The table below lists the maximum atomic spin moment and gap between filled and empty levels of 8 point defects in crystals that contain oxygen, calculated with LDA in VASP 6.6.1. Structure relaxation had been done in advance, with HSE06.

```
crystal	crystal structure	defect	max. spin moment of an atom (μB)	gap between filled and empty levels (eV)
AlWO4	C2/m	B-doped, cell of 36 atoms	0.6	0.000
Nb2O5	C2/c	H-doped, cell of 28 atoms	0.4	0.000
BaTiO3	Amm2	As-doped, cell of 40 atoms	0.3	0.000
NbAlO4	C2/m	Sn-doped, cell of 36 atoms	0.6	0.048
Ta2O5	C2/c	Ir-doped, cell of 28 atoms	0.9	0.061
Sr4SnO6	R-3c	Bi-doped, cell of 44 atoms	0.1	0.061
Ca2PtO4	Pbam	N-doped, cell of 28 atoms	0.4	0.138
Na3InP2O8	C2/m	Sn-doped, cell of 56 atoms	0.5	0.279
```

No clear trend linked the maximum atomic spin moment to the gap between filled and empty levels in this set of crystals. The largest maximum atomic spin moment in the table was found for Ir-doped Ta2O5, at 0.9 μB. The smallest maximum atomic spin moment was that of Bi-doped Sr4SnO6, at 0.1 μB.